**Table of crystals that contain phosphorus with their longitudinal speed of sound and elastic constant C11**

The following table collects calculated longitudinal speed of sound and elastic constant C11 for 13 crystals that contain phosphorus. We obtain them with PET-OMAD-S in UPET 0.3.1.

| crystal | structure | longitudinal speed of sound (km/s) | C11 (GPa) |
|---|---|---|---|
| AlPSe4 | I-4 | 2.95 | 34.25 |
| In4BiP3 | P-43m | 3.88 | 74.25 |
| GaIn3As2P2 | R3m | 4.41 | 104.82 |
| Ga2SbP | P3m1 | 4.51 | 103.81 |
| ZnSnP2 | I-42d | 5.07 | 100.21 |
| GaInP2 | P-4m2 | 5.09 | 124.16 |
| Ga4SbP3 | P-43m | 5.15 | 106.92 |
| SrFe2P2 | I4/mmm | 5.51 | 216.34 |
| TaNb2P3 | P-3m1 | 5.58 | 240.70 |
| TaNbMoP3 | P-6 | 6.34 | 269.40 |
| Al2AsP | P-4m2 | 6.44 | 137.03 |
| InB2P3 | I-4m2 | 6.92 | 190.96 |
| AlB3P4 | P3m1 | 9.21 | 226.65 |

The elastic constant C11 and the longitudinal speed of sound tend to rise together: a higher elastic constant C11 usually comes with a higher longitudinal speed of sound. The tendency does not hold for TaNb2P3 and InB2P3. Although TaNb2P3 has a higher elastic constant C11 (240.70 GPa against 190.96 GPa), its longitudinal speed of sound is lower than that of InB2P3 (5.58 km/s against 6.92 km/s). The longitudinal speed of sound ranges from 2.95 km/s for AlPSe4 to 9.21 km/s for AlB3P4.